The table holds calculated band gap and effective hole mass. It covers 6 crystals that contain magnesium. The calculations used SCAN in GPAW. The geometries come from an earlier relaxation with PBEsol.

| crystal | band gap (eV) | hole mass (mₑ) |
|---|---|---|
| MgS3 (P-42_1m) | 2.2 | 0.72 |
| MgAl2C2 (P-3m1) | 2.1 | 0.60 |
| Mg4TeSeS2 (P3m1) | 1.9 | 0.50 |
| MgSb2O6 (P4_2/mnm) | 1.9 | 1.50 |
| Mg3P2 (P-3m1) | 1.6 | 0.34 |
| MgAs2O6 (P4_2/mnm) | 1.1 | 1.58 |

No consistent relation between the band gap and the effective hole mass appears in this set. The band gap ranges from 1.1 eV for MgAs2O6 to 2.2 eV for MgS3.